In the table, 9 films with (11-20) faces are listed together with their density of states near the Fermi level and work function, obtained from r2SCAN calculations performed in GPAW. Prior to these calculations, the structures had been relaxed using PBEsol.

```json
[
  {"crystal": "Si3C(11-20)", "crystal structure": "P3m1", "film": "11.8 Å", "DOS within 0.2 eV of the Fermi level (states/eV per atom)": 0.15, "work function (eV)": 4.67},
  {"crystal": "Si2GeC(11-20)", "crystal structure": "R3m", "film": "8.8 Å", "DOS within 0.2 eV of the Fermi level (states/eV per atom)": 0.21, "work function (eV)": 4.82},
  {"crystal": "Li2Pt(11-20)", "crystal structure": "P6/mmm", "film": "6.3 Å", "DOS within 0.2 eV of the Fermi level (states/eV per atom)": 0.25, "work function (eV)": 3.71},
  {"crystal": "Sc5Hf2B14(11-20)", "crystal structure": "–", "film": "11 Å, Hf at the surface", "DOS within 0.2 eV of the Fermi level (states/eV per atom)": 0.39, "work function (eV)": 4.13},
  {"crystal": "ZnAl4Pd(11-20)", "crystal structure": "R-3m", "film": "8.3 Å", "DOS within 0.2 eV of the Fermi level (states/eV per atom)": 0.41, "work function (eV)": 4.49},
  {"crystal": "CuSn(11-20)", "crystal structure": "NiAs type", "film": "8.2 Å", "DOS within 0.2 eV of the Fermi level (states/eV per atom)": 0.42, "work function (eV)": 4.60},
  {"crystal": "AuSnBi(11-20)", "crystal structure": "P3m1", "film": "6.3 Å", "DOS within 0.2 eV of the Fermi level (states/eV per atom)": 0.46, "work function (eV)": 4.36},
  {"crystal": "TlAuP2(11-20)", "crystal structure": "R3m", "film": "4.0 Å", "DOS within 0.2 eV of the Fermi level (states/eV per atom)": 0.46, "work function (eV)": 5.17},
  {"crystal": "MoC(11-20)", "crystal structure": "WC type", "film": "5.8 Å", "DOS within 0.2 eV of the Fermi level (states/eV per atom)": 0.52, "work function (eV)": 4.27}
]
```

When the work function is compared with the density of states near the Fermi level across the table, no systematic trend emerges. The densities of states near the Fermi level range from 0.15 states/eV per atom for Si3C(11-20) to 0.52 states/eV per atom for MoC(11-20).